Minimum direct gaps of crystals of space group I4/mmm

For 7 crystals of space group I4/mmm, the table gives minimum direct gaps. The values come from HSE06@PBE calculations that I run in GPAW 26.7.0. Before these calculations, PBEsol serves to relax the crystal structures. The column with the mean atomic mass needs no calculation beyond the formula.

| crystal | mean atomic mass (u) | minimum direct gap (eV) |
|---|---|---|
| Pb4Se3S | 137.22 | 0.5 |
| La2TeO2 | 87.48 | 3.3 |
| Cs4NaLiSb2Cl12 | 61.52 | 1.8 |
| Y2SeO2 | 57.76 | 3.6 |
| SrLi2Ta2O7 | 47.95 | 4.5 |
| Li2Nb2PbO7 | 43.24 | 4.2 |
| Mg2ZnO3 | 27.00 | 5.1 |

Mg2ZnO3 has the largest minimum direct gap in the table, 5.1 eV, and Pb4Se3S the smallest, 0.5 eV. The minimum direct gap and the mean atomic mass mostly run against each other. A larger minimum direct gap usually comes with a lower mean atomic mass. Against this tendency, La2TeO2 has a larger minimum direct gap than Cs4NaLiSb2Cl12 (3.3 eV against 1.8 eV) and yet a higher mean atomic mass (87.48 u against 61.52 u).